# Volume per atom, electronic permittivity, Young's modulus and bulk modulus of crystals of four elements

Let's look at 12 crystals of four elements. We use VASP with PBEsol to calculate their volume per atom, electronic permittivity, Young's modulus and bulk modulus, and the table sums them up.

```
crystal      structure  volume per atom (Å³)  electronic relative permittivity  Young's modulus (GPa)  bulk modulus (GPa)
ScAl2GaN4         P2/m                 9.325                             7.403                 401.12                 237
YAl2Cu3O6         C2/m                11.451                             5.621                 163.65                 156
SrTi2SnO6        Fm-3m                11.855                             7.940                 263.53                 188
Na2TaNbO6        Fm-3m                12.287                             5.692                 283.13                 201
LuYV2O8          I-4m2                12.922                             4.409                 140.85                 143
MgIn4CdO8        F-43m                13.408                             4.467                 136.66                 141
Cs2TaNbO6        Fm-3m                13.768                             7.005                 300.62                 187
MgTaVO6           Amm2                15.652                             3.338                  53.17                  63
Cd2SiGeP4          I-4                21.554                            11.860                  99.36                  78
LaMg2Te3F        P-6m2                24.755                             8.717                  79.83                  60
Ca6As3BrCl2       P31m                29.685                             5.224                  24.87                  36
CsTlICl           P4mm                44.285                             3.844                  11.04                  12
```

The bulk modulus runs from 12 GPa for CsTlICl up to 237 GPa for ScAl2GaN4. The table shows a clear tendency. Crystals whose Young's modulus is higher mostly have a bulk modulus that is higher too. One exception shows up with Cs2TaNbO6 and SrTi2SnO6: Cs2TaNbO6 has the higher Young's modulus (300.62 GPa against 263.53 GPa), and still its bulk modulus is lower, 187 GPa against 188 GPa. We get a mean bulk modulus of 154 GPa for the 7 crystals that contain oxygen and 85 GPa for all the others.